### Calculated Debye temperature, volume per atom and longitudinal speed of sound for crystals that contain sulfur

Below are the Debye temperature, volume per atom and longitudinal speed of sound for 10 crystals that contain sulfur. All values were calculated with PET-OMat-S using UPET 0.3.1.

| crystal | structure | elastic Debye temperature (K) | volume per atom (Å³) | longitudinal speed of sound (km/s) |
|---|---|---|---|---|
| MgZn2Se2S | Cmc2_1 | 281.8 | 23.489 | 4.64 |
| Sn2Pb3Se3S2 | Cm | 165.8 | 28.251 | 2.89 |
| Zn5HgSe2S4 | P3m1 | 275.8 | 22.372 | 4.38 |
| Zn4TeS3 | P3m1 | 295.7 | 22.394 | 4.62 |
| Mg4TeSe2S | Pm | 246.1 | 27.581 | 4.53 |
| Cd4Te2SeS | R3m | 174.1 | 32.015 | 3.35 |
| Zn4Pb4SeS7 | Cm | 190.9 | 25.009 | 3.35 |
| Zn3CdHgS5 | R3m | 264.0 | 22.634 | 4.34 |
| NaCrMoS4 | P2/m | 280.4 | 20.257 | 4.14 |
| Pb5TeS4 | R-3m | 198.3 | 28.615 | 3.28 |

In most cases, a crystal with a larger volume per atom has a lower Debye temperature. MgZn2Se2S goes against this tendency. Its volume per atom is larger than that of Zn5HgSe2S4 (23.489 Å³ against 22.372 Å³), yet its Debye temperature, 281.8 K, is higher than the 275.8 K of Zn5HgSe2S4. A mean volume per atom of 23.180 Å³ is found for the 5 crystals that contain zinc, and one of 27.344 Å³ for the others.